Calculated formation energy and lattice parameter a of crystals of space group Pmc2_1 that contain germanium

Using r2SCAN in VASP, I worked out the formation energy and lattice parameter a for 14 crystals of space group Pmc2_1 that contain germanium, and these calculated values make up the table below. The column for mean atomic mass follows from the formula alone and did not need any calculation.

```
crystal   formation energy (eV/atom)  mean atomic mass (u)  a (Å)
Si3Ge                          0.022                 39.22   3.87
Pt2SiGe                       -0.570                122.72   3.66
GaIr2Ge                       -0.358                131.70   3.05
TaVGe4                        -0.112                 87.07   3.45
Ti2SiGe                       -0.705                 49.11   3.68
Rh2SiGe                       -0.683                 76.63   3.17
VMoGe4                        -0.116                 72.90   3.42
HgGeH2O4                      -1.089                 42.40   3.02
VWGe4                         -0.016                 87.55   3.42
CoPdGe2                       -0.273                 77.65   3.45
CoNiSiGe                      -0.323                 54.59   3.27
YTaGe2                        -0.433                103.78   3.94
Ni2SiGe                       -0.359                 54.53   3.37
Pd2SiGe                       -0.458                 78.39   3.53
```

Of the crystals in the table, YTaGe2 has the largest lattice parameter a (3.94 Å) and HgGeH2O4 has the smallest lattice parameter a (3.02 Å). The lattice parameter a and the formation energy do not appear to be related in any obvious way here. GaIr2Ge and HgGeH2O4 have almost the same lattice parameter a (3.05 Å and 3.02 Å), but their formation energy differs clearly, at -0.358 eV/atom and -1.089 eV/atom.